## Crystals that contain oxygen: density and minimum optical phonon frequency

Below are density and minimum optical phonon frequency of 17 crystals that contain oxygen. We calculated them with SevenNet at the SevenNet-l3i5 level. The column for mean atomic mass comes from the formula alone.

| crystal | mean atomic mass (u) | density (g/cm³) | min. optical phonon at Γ (cm⁻¹) |
|---|---|---|---|
| Gd2O3 (P-3m1) | 72.5 | 8.301 | 97 |
| HfSiSn2O8 (P2/m) | 47.7 | 6.932 | 88 |
| ZrGeO4 (P2_1/m) | 38.0 | 5.263 | 73 |
| Ba3Zr2HfO9 (P4/mmm) | 61.1 | 6.667 | 63 |
| Rb6ScAlO6 (Cm) | 48.6 | 3.745 | 33 |
| Ca3NbAlO7 (I4mm) | 29.3 | 3.836 | -48 |
| HfTiPb2O6 (R3m) | 73.7 | 8.958 | -52 |
| DyBi2O4F (P4/mmm) | 82.9 | 8.597 | -64 |
| TaBiO4 (Cmmm) | 75.7 | 8.646 | -80 |
| LaLuAl2O6 (R32) | 46.4 | 7.232 | -122 |
| LiCuO (Cmme) | 28.8 | 3.768 | -125 |
| NaLaSi2O6 (P4/mmm) | 31.4 | 5.309 | -162 |
| Sr2CdReO6 (Fm-3m) | 57.0 | 6.577 | -174 |
| Ca3Nb2SnO9 (P-3m1) | 37.9 | 4.158 | -214 |
| Cu2SeO (R-3m) | 55.5 | 7.162 | -217 |
| ScAlBi2O6 (P4/mmm) | 58.6 | 7.978 | -219 |
| ZrTi2Pb3O9 (P4/mmm) | 63.5 | 7.872 | -239 |

We see no clear pattern between minimum optical phonon frequency and mean atomic mass in this set. Gd2O3 has the highest minimum optical phonon frequency here (97 cm⁻¹). ZrTi2Pb3O9 has the lowest (-239 cm⁻¹). Among the entries, 3 contain hafnium. Their minimum optical phonon frequency averages 33 cm⁻¹, while the other crystals average -104 cm⁻¹. Negative values in the phonon table stand for imaginary frequencies. An imaginary frequency means the structure is not stable in this form.